**Maximum gap near the Fermi level and maximum atomic spin moment for a set of point defects in crystals that contain calcium**

This entry covers 17 point defects in crystals that contain calcium. Their maximum gap near the Fermi level and maximum atomic spin moment were calculated with PBE, using CP2K.

```
crystal   crystal structure                                                                defect  max. gap near the Fermi level (eV)  max. spin moment of an atom (μB)
CaF2                 I4/mmm     Sc-doped, +1% biaxial strain in the (001) plane, cell of 24 atoms                                 6.7                              1.00
CaMgF4               P4/mmm                                            Bi-doped, cell of 24 atoms                                 4.6                              0.97
CaH2O2                    –                                   Ca vacancy, sheet, cell of 34 atoms                                 4.4                              0.32
Ca3PbF8               Pm-3m                                           F vacancy, cell of 23 atoms                                 3.4                              0.76
CaHCl              P6_3/mmc                                            Te-doped, cell of 24 atoms                                 3.4                              0.59
CaWO4                I4_1/a                                      H interstitial, cell of 25 atoms                                 3.3                              0.88
CsCaCl3                Cmmm   Bi-doped, −1.5% biaxial strain in the (110) plane, cell of 30 atoms                                 2.6                              0.89
Sr2CaO3               P-3m1                     8.33% N, −2.4% biaxial strain in the (0001) plane                                 2.4                              0.89
CaPtB2O6                R-3                                                              12.5% Si                                 1.6                              0.59
Ca2AsCl                P3m1  Cu-doped, +1.5% biaxial strain in the (0001) plane, cell of 36 atoms                                 1.6                              0.16
CaCrO4             I4_1/amd                                   Cr-on-Ca antisite, cell of 36 atoms                                 1.3                              3.50
Ca3PCl3               Pm-3m                                          Cl vacancy, cell of 27 atoms                                 1.2                              0.26
CaSiSnO5               C2/c                                            Fe-doped, cell of 32 atoms                                 1.1                              3.64
CsCaYTe3               Cmcm                                            Bi-doped, cell of 36 atoms                                 1.0                              0.72
Ca2HN                 P-3m1                                            Si-doped, cell of 36 atoms                                 0.5                              0.54
CaPdBr6                 R-3                                            Ir-doped, cell of 32 atoms                                 0.4                              0.43
CaRh2O4              spinel                                                               12.5% F                                 0.3                              0.76
```

Of all entries, Fe-doped CaSiSnO5 shows the largest maximum atomic spin moment (3.64 μB). The smallest maximum atomic spin moment belongs to Cu-doped Ca2AsCl (0.16 μB). In this set, the maximum gap near the Fermi level does not follow the maximum atomic spin moment in any clear way. The mean maximum atomic spin moment is 1.51 μB for the 7 crystals that contain oxygen. It is 0.63 μB for the remaining ones.